This table holds calculated values, not measured ones: the change in volume per atom, density of states near the Fermi level and distance to the site's neighbours of 9 point defects in crystals that contain boron, obtained with PBEsol in VASP 6.6.1.

```
crystal   crystal structure                      defect  change in volume (%)  DOS within 0.4 eV of the Fermi level (states/eV per atom)  mean distance to neighbours (Å)
B8PN7                    Pm                    12.5% Si                  7.05                                                       0.09                           1.7536
B6AsP2N3                 Cm  Sn-doped, cell of 24 atoms                  4.23                                                       0.05                           2.1086
CrB4                   Immm                     16.7% V                  0.96                                                       0.17                           2.1706
Ta3B4                  Immm  Zr-doped, cell of 35 atoms                  0.80                                                       0.25                           2.4758
MoB2                 P6/mmm                    12.5% Nb                  0.66                                                       0.47                           2.4055
ThB6                  Pm-3m  Hf-doped, cell of 28 atoms                  0.13                                                       0.24                           3.0745
B4PN3                  Pmm2  Si-doped, cell of 32 atoms                 -0.17                                                       0.04                           1.9076
YNi4B                P6/mmm                    16.7% Sc                 -0.94                                                       0.56                           2.8104
LuB2C2               P4/mbm                       25% N                 -1.30                                                       0.17                           1.5265
```

Crystals with a higher density of states near the Fermi level mostly have a larger distance to the site's neighbours as well. LuB2C2 with 25% N and Sn-doped B6AsP2N3 go against this: with 0.17 states/eV per atom against 0.05 states/eV per atom, LuB2C2 with 25% N has the higher density of states near the Fermi level, while its distance to the site's neighbours (1.5265 Å) is smaller than that of Sn-doped B6AsP2N3 (2.1086 Å). Another case I want to point out involves MoB2 with 12.5% Nb and Hf-doped ThB6. I obtain a density of states near the Fermi level of 0.47 states/eV per atom for MoB2 with 12.5% Nb and 0.24 states/eV per atom for Hf-doped ThB6, so MoB2 with 12.5% Nb has the higher density of states near the Fermi level. The distance to the site's neighbours of MoB2 with 12.5% Nb, however, is smaller, with 2.4055 Å for MoB2 with 12.5% Nb against 3.0745 Å for Hf-doped ThB6. The density of states near the Fermi level ranges from 0.04 states/eV per atom for Si-doped B4PN3 to 0.56 states/eV per atom for YNi4B with 16.7% Sc. The 3 crystals that contain phosphorus have a mean density of states near the Fermi level of 0.06 states/eV per atom, the others one of 0.31 states/eV per atom.